# Computed density and lattice parameter a for crystals with the cubic Laves structure

The table below lists density and lattice parameter a for 9 crystals with the cubic Laves structure, calculated with PBE in VASP 6.6.1. The mean atomic mass is not a calculated result. It follows directly from the formula.

```
crystal	density (g/cm³)	a (Å)	mean atomic mass (u)
W2Cl	11.88	7.67	134
Zn2Sb	7.14	7.77	84
Ti2Sn	6.18	7.73	71
La2Os	10.13	8.50	156
Rb2Ru	4.29	9.44	91
Co2Bi	11.20	7.29	109
AuRh2	13.89	7.28	134
Os2Bi	17.31	7.68	196
Rb2Na	1.39	12.30	65
```

Sorting by lattice parameter a roughly reverses the order by density, with a larger lattice parameter a usually meaning a lower density. The tendency breaks for La2Os and Ti2Sn. Although the lattice parameter a of La2Os (8.50 Å) is larger than that of Ti2Sn (7.73 Å), the density of La2Os (10.13 g/cm³) is higher than that of Ti2Sn (6.18 g/cm³).